# Table of change in volume per atom and distance to the site's neighbours for point defects in crystals that contain antimony

We calculated change in volume per atom and distance to the site's neighbours for 14 point defects in crystals that contain antimony. The method was CHGNet 0.3.0. The program was the chgnet package. The results are listed below.

| crystal | crystal structure | defect | change in volume (%) | mean distance to neighbours (Å) |
|---|---|---|---|---|
| Ga2SbAs | P-4m2 | Pb-doped, cell of 32 atoms | 2.401 | 2.8870 |
| AlGa2InSb3P | Pm | Ge-doped, cell of 32 atoms | 0.231 | 2.5579 |
| In6Sb5P | P-3m1 | 20% Sn | 1.424 | 3.1405 |
| ScNiSb | half-Heusler | Co-doped, cell of 48 atoms | -0.002 | 2.6376 |
| Al3InSb2As2 | C2 | Si-doped, cell of 32 atoms | -1.422 | 2.4979 |
| In4SbAs3 | P-43m | Te-doped, cell of 32 atoms | 0.307 | 2.9367 |
| ScAlSb2 | R3m | Mg-doped, cell of 28 atoms | -0.304 | 2.8350 |
| Na2AgSb | Cmcm | 25% Ge | -3.802 | 2.6069 |
| SrCu2Sb2 | P4/nmm | 12.5% Bi | 0.626 | 2.8495 |
| AlGa2Sb2P | P3m1 | As-doped, cell of 24 atoms | -1.848 | 2.5096 |
| Li2TaSbO6 | R3 | Mo-doped, cell of 40 atoms | -0.428 | 2.0037 |
| InSb | zinc blende | 6.25% Gd | 0.553 | 3.0074 |
| PtSb2 | Pa-3 | 6.25% Bi | 0.806 | 2.8582 |
| GaAlSb2 | P3m1 | Mg-doped, cell of 48 atoms | 0.407 | 2.7634 |

The change in volume per atom ranges from -3.802 % for Na2AgSb with 25% Ge to 2.401 % for Pb-doped Ga2SbAs. A larger change in volume per atom tends to go with a larger distance to the site's neighbours. SrCu2Sb2 with 12.5% Bi and Te-doped In4SbAs3 run against this tendency. The change in volume per atom of SrCu2Sb2 with 12.5% Bi is larger, at 0.626 % against 0.307 %. Yet its distance to the site's neighbours is smaller, at 2.8495 Å against 2.9367 Å. Mo-doped Li2TaSbO6 and Na2AgSb with 25% Ge are a further exception. Mo-doped Li2TaSbO6 has the larger change in volume per atom, at -0.428 % against -3.802 %. Its distance to the site's neighbours is still smaller, at 2.0037 Å against 2.6069 Å.